## Computed volume per atom and density of states near the Fermi level for a set of crystals of space group P6_3/mmc that contain zinc

Listed below are the volume per atom and density of states near the Fermi level of 8 crystals of space group P6_3/mmc that contain zinc, as obtained from calculations at the PBEsol level with VASP.

```
crystal  volume per atom (Å³)  DOS within 0.2 eV of the Fermi level (states/eV per atom)
ZnPb3                   26.77                                                       0.49
ZnSn3                   23.76                                                       0.48
YZnSn                   21.72                                                       0.45
Mg3Zn                   19.48                                                       0.35
Zn3Pt2                  16.83                                                       0.35
LiZn3                   13.61                                                       0.24
ZnAgN                   13.19                                                       0.12
ZnReN2                  10.51                                                       0.25
```

The largest volume per atom in the table belongs to ZnPb3, with 26.77 Å³. At the other end of the range lies ZnReN2, with 10.51 Å³. In the majority of cases, the crystals of larger volume per atom are also those of higher density of states near the Fermi level. LiZn3 and ZnReN2 go against this tendency. LiZn3 has the larger volume per atom of the two (13.61 Å³ against 10.51 Å³). Yet its density of states near the Fermi level is lower: 0.24 states/eV per atom against 0.25 states/eV per atom.